This brief collects calculated values of mean nearest-neighbour distance, energy above the bulk and layer spacing for 9 sheets that contain silicon. All calculations were done with PET-OMat-S+D3(BJ) in UPET 0.3.1.

\begin{tabular}{lrrrr}
\hline
crystal & form & mean nearest-neighbour distance (Å) & energy above the bulk (J/m²) & layer spacing (Å) \\
\hline
SiS2 & 4 layers & 2.15 & 0.322 & 5.4485 \\
SiSnSe2S2 & 2 layers & 2.44 & 0.329 & 6.0325 \\
SiGe5P6 & 2 layers & 2.33 & 0.422 & 6.2491 \\
SiGeP2 & 2 layers & 2.30 & 0.348 & 6.5588 \\
CrSiTe3 & 2 layers & 2.52 & 0.454 & 6.7011 \\
Si2AsP & 2 layers & 2.30 & 0.311 & 6.7626 \\
SiP2 & 3 layers & 2.25 & 0.405 & 7.0062 \\
SiPbN2 & 3 layers & 1.89 & 0.459 & 7.1067 \\
SiPbAs2 & 3 layers & 2.46 & 0.256 & 8.6900 \\
\hline
\end{tabular}

In this table, the energy above the bulk and the mean nearest-neighbour distance show no clear relation to each other.